**Computed maximum atomic spin moment, distance to the site's neighbours and maximum gap near the Fermi level for a set of copper-doped crystals**

This table gives calculated maximum atomic spin moment, distance to the site's neighbours and maximum gap near the Fermi level for 7 copper-doped crystals. The method is r2SCAN+D3(BJ), and the program is the unnamed code.

```
crystal  crystal structure                      defect  max. spin moment of an atom (μB)  mean distance to neighbours (Å)  max. gap near the Fermi level (eV)
HgO                   Pnma  Cu-doped, cell of 32 atoms                             0.614                             1.89                               1.019
SiC               wurtzite  Cu-doped, cell of 72 atoms                             0.622                             2.00                               1.521
MgGeO3                 R-3  Cu-doped, cell of 40 atoms                             0.685                             2.11                               2.762
CdCl2                P-4m2  Cu-doped, cell of 24 atoms                             0.592                             2.25                               2.311
CdS               wurtzite  Cu-doped, cell of 36 atoms                             0.368                             2.31                               1.335
SiSe2                 Ibam  Cu-doped, cell of 36 atoms                             0.182                             2.32                               1.551
SnS2                P6_3mc  Cu-doped, cell of 24 atoms                             0.269                             2.42                               0.559
```

The largest maximum atomic spin moment belongs to Cu-doped MgGeO3 (0.685 μB), the smallest maximum atomic spin moment to Cu-doped SiSe2 (0.182 μB). There is a tendency for the maximum atomic spin moment to be smaller in crystals whose distance to the site's neighbours is larger. The tendency does not hold for Cu-doped MgGeO3 and Cu-doped HgO. The distance to the site's neighbours of Cu-doped MgGeO3 is larger (2.11 Å against 1.89 Å), but its maximum atomic spin moment is larger (0.685 μB against 0.614 μB).